This entry records calculated change in volume per atom, substitution energy and distance to the site's neighbours for 11 phosphorus-doped crystals. All values were obtained with MACE-MPA-0 as implemented in MACE.

| crystal | crystal structure | defect | change in volume (%) | substitution energy (eV) | mean distance to neighbours (Å) |
|---|---|---|---|---|---|
| Al3InSb4 | P-43m | P-doped, cell of 32 atoms | −2.3 | −0.5 | 2.4732 |
| TaNbC2 | R-3m | P-doped, cell of 28 atoms | 2.5 | 0.7 | 2.4134 |
| Cd6SeS5 | P-3m1 | P-doped, cell of 36 atoms | 0.1 | 1.6 | 2.7143 |
| AlAgO2 | R-3m | P-doped, cell of 52 atoms | 2.0 | 5.9 | 2.3394 |
| SiGe | zinc blende | P-doped, cell of 32 atoms | −0.7 | −0.1 | 2.4104 |
| ZrHf3O8 | P1 | P-doped, cell of 24 atoms | 5.2 | 8.3 | 2.4199 |
| AlGaBi2 | Cm | P-doped, cell of 24 atoms | −3.8 | −0.7 | 2.4442 |
| Si4Ge3C | R3m | P-doped, cell of 32 atoms | −0.5 | −0.2 | 1.8798 |
| NbN | WC type | P-doped, −0.5% biaxial strain in the (0001) plane, cell of 54 atoms | 1.0 | 3.0 | 2.3525 |
| SiSnC2 | P3m1 | P-doped, cell of 36 atoms | 0.0 | 1.4 | 1.9161 |
| TaNb3N4 | Cm | P-doped, cell of 24 atoms | 3.5 | 2.6 | 2.3703 |

A larger change in volume per atom generally goes together with a higher substitution energy in this table. P-doped TaNbC2 and P-doped Cd6SeS5 run against this tendency. P-doped TaNbC2 has the larger change in volume per atom of the two (2.5 % against 0.1 %), yet its substitution energy is lower (0.7 eV against 1.6 eV). The energies listed are those of neutral defects, referenced to atoms exchanged with the pure elements.